# Crystals that contain iridium: mean nearest-neighbour distance, maximum zone-centre phonon frequency without LO shift and formation energy

Below are the mean nearest-neighbour distance, maximum zone-centre phonon frequency without LO shift and formation energy of 10 crystals that contain iridium. Each value comes from a SevenNet-0 calculation carried out in SevenNet 0.13.0.

| crystal | mean nearest-neighbour distance (Å) | max. phonon at Γ, no LO shift (cm⁻¹) | formation energy (eV/atom) |
|---|---|---|---|
| Sr2IrSnO6 (P4/mmm) | 2.185 | 710.5 | -1.868 |
| IrO2 (rutile) | 1.983 | 676.1 | -0.790 |
| Li2IrOsO6 (R-3) | 1.946 | 668.5 | -1.269 |
| CoPtIr2Si4 (Pm) | 2.366 | 387.7 | -0.691 |
| Ni2PtIrSi4 (Pm) | 2.353 | 369.3 | -0.621 |
| LiIr6P4 (P-6m2) | 2.396 | 358.4 | -0.501 |
| CuIr2 (I4/mcm) | 2.418 | 347.2 | 0.334 |
| Al8Cu3Ir (C2) | 2.520 | 310.3 | -0.348 |
| TaIr3 (Cu3Au type) | 2.778 | 107.2 | -0.684 |
| IrSi (CsCl type) | 2.593 | 36.2 | -0.398 |

Crystals with a higher maximum zone-centre phonon frequency without LO shift tend to have a smaller mean nearest-neighbour distance. Not every pair fits, however. Compared with Li2IrOsO6, Sr2IrSnO6 has the higher maximum zone-centre phonon frequency without LO shift, 710.5 cm⁻¹ against 668.5 cm⁻¹, and still its mean nearest-neighbour distance of 2.185 Å is larger than the 1.946 Å of Li2IrOsO6.